The table below lists the distance to the site's neighbours and change in volume per atom of 11 point defects in crystals that contain gallium, and every value in it was calculated with GFN1-xTB in tblite.

| crystal | crystal structure | defect | mean distance to neighbours (Å) | change in volume (%) |
|---|---|---|---|---|
| GaAl3As4 | Amm2 | Si-doped, cell of 64 atoms | 2.37 | 0.256 |
| Al3Ga3SbAs3P2 | P31m | Si-doped, cell of 36 atoms | 2.38 | -0.391 |
| GaIn4P5 | R3m | Zn-doped, cell of 30 atoms | 2.51 | -0.368 |
| Ga4As3P | P3m1 | In-doped, cell of 32 atoms | 2.62 | 0.124 |
| AlGa2As3 | Cm | 12.5% Zn, −1.6% biaxial strain in the (10-10) plane | 2.52 | -0.001 |
| Al4GaAs4P | R3m | Se-doped, cell of 40 atoms | 2.55 | 1.888 |
| GaAlAs2 | P-4m2 | Cd-doped, cell of 32 atoms | 2.68 | 1.849 |
| GaAs | zinc blende | 3.7% Ge | 2.56 | 0.695 |
| Ga3As2P | P3m1 | N-doped, cell of 24 atoms | 2.21 | -4.057 |
| GaP | I-4m2 | 12.5% Sn, +2.4% biaxial strain in the (001) plane | 2.60 | 1.918 |
| AlGa2In2P5 | Cm | Mg-doped, cell of 30 atoms | 2.48 | -0.609 |

Reading down the column, we find that the distance to the site's neighbours is largest for Cd-doped GaAlAs2, at 2.68 Å, and smallest for N-doped Ga3As2P, at 2.21 Å. The distance to the site's neighbours and the change in volume per atom generally go up together here: where the distance to the site's neighbours is larger, the change in volume per atom is usually larger too. The comparison of Zn-doped GaIn4P5 with Si-doped GaAl3As4 goes against the trend. Although Zn-doped GaIn4P5 has the larger distance to the site's neighbours of the two, 2.51 Å rather than 2.37 Å, its change in volume per atom is smaller: -0.368 % against 0.256 %.